### Crystals of space group P4/mmm that contain chlorine: maximum zone-centre phonon frequency without LO shift and lattice parameter a

The table lists the maximum zone-centre phonon frequency without LO shift and lattice parameter a of 6 crystals of space group P4/mmm that contain chlorine, all calculated with PBEsol in the unnamed plane-wave code. Calculations of this kind do not show whether all of these crystals can be made, and some of them exist only on paper.

| crystal | max. phonon at Γ, no LO shift (cm⁻¹) | a (Å) |
|---|---|---|
| BaSrPCl | 193 | 4.41 |
| BaSrBiCl | 126 | 4.67 |
| BaSrSbCl | 133 | 4.62 |
| MgZr2As3Cl | 268 | 3.79 |
| LaBi2ClO4 | 505 | 3.93 |
| K2BrCl | 142 | 4.53 |

Of all entries, LaBi2ClO4 shows the highest maximum zone-centre phonon frequency without LO shift (505 cm⁻¹), while BaSrBiCl shows the lowest (126 cm⁻¹). As a rule, the crystals with the higher maximum zone-centre phonon frequency without LO shift show the smaller lattice parameter a. LaBi2ClO4 and MgZr2As3Cl run against this trend: LaBi2ClO4 has the higher maximum zone-centre phonon frequency without LO shift (505 cm⁻¹ against 268 cm⁻¹), yet its lattice parameter a is larger, 3.93 Å against 3.79 Å. The 3 crystals that contain strontium have a mean maximum zone-centre phonon frequency without LO shift of 151 cm⁻¹, the others one of 305 cm⁻¹.